## Point defects in crystals that contain molybdenum: defect formation energy and maximum shift of a host atom

For 10 point defects in crystals that contain molybdenum, the defect formation energy and maximum shift of a host atom were calculated with PET-OMAD-S, using UPET 0.3.1. The results are given in the following table.

```
crystal      crystal structure                                                                defect  defect formation energy (eV)  max. shift of a host atom (Å)
AlPtMo6                   Pm-3                                          Al vacancy, cell of 31 atoms                           4.0                           0.03
W3MoN4                    P3m1                             W vacancy (site 3 of 3), cell of 31 atoms                           2.1                           0.27
MoC                    WC type                                      N interstitial, cell of 37 atoms                           3.3                           0.61
Zr2Hf2MoC5                R-3m                   C vacancy (next to 3 Hf and 3 Mo), cell of 29 atoms                          −0.2                           0.19
W2MoSi3Ge3                  Cm       Ge vacancy (next to 2 Ge, 2 Mo, 3 Si and 3 W), cell of 26 atoms                           1.6                           0.24
TaNbMoSi6                   P2                                          Nb vacancy, cell of 35 atoms                           3.6                           0.15
Mo5Te2Se8                    –                     Te vacancy (site 2 of 2), sheet, cell of 29 atoms                           2.2                           0.14
MoP                  NiAs type  Mo vacancy, +1% biaxial strain in the (0001) plane, cell of 35 atoms                           0.3                           0.09
TaNbAl12Mo2               Pmmm                            Al vacancy (site 3 of 6), cell of 31 atoms                           1.5                           0.13
HfMo2              cubic Laves                                          Mo vacancy, cell of 23 atoms                           2.5                           0.10
```

The defect formation energy ranged from −0.2 eV for the C vacancy in Zr2Hf2MoC5 to 4.0 eV for the Al vacancy in AlPtMo6. The values in the table gave no indication that the defect formation energy depended on the maximum shift of a host atom in a systematic way. Defect energies were computed for the neutral state, taking the pure elements as the reference for atoms added or removed.